### Density of states near the Fermi level and work function of films that contain indium: calculated values

For each of 11 films that contain indium, the table gives the density of states near the Fermi level and work function as calculated with r2SCAN+SOC in the unnamed plane-wave code. The crystal structures used here had been relaxed beforehand with r2SCAN.

```
crystal           crystal structure    film  DOS within 0.2 eV of the Fermi level (states/eV per atom)  work function (eV)
InPt3(311)               Cu3Au type   3.6 Å                                                      0.834                4.79
InBiS2(100)                  P2_1/m  12.5 Å                                                      0.182                4.69
InAu3Sb2(110)                I4/mmm   5.6 Å                                                      0.555                4.53
In3SbTe2(100)                  Immm   6.5 Å                                                      0.507                4.37
ScInPdPt(110)                 F-43m   6.9 Å                                                      0.519                4.19
Ti3In3Ir2(10-10)              P-62m  12.6 Å                                                      0.535                4.18
ScInCu(11-20)              P6_3/mmc   4.5 Å                                                      0.981                4.18
In2Ag(100)                   I4/mcm  13.6 Å                                                      0.423                4.12
InSnBi(100)                    I4mm   3.6 Å                                                      0.568                3.98
Zr3AlIn2(110)                P4/mmm   4.4 Å                                                      1.879                3.76
La4InTe3(100)                I4/mmm  16.0 Å                                                      0.424                3.05
```

Across the table, the work function and the density of states near the Fermi level vary without a clear pattern between them. In this set, InPt3(311) has the largest work function and La4InTe3(100) the smallest work function, with values of 4.79 eV and 3.05 eV.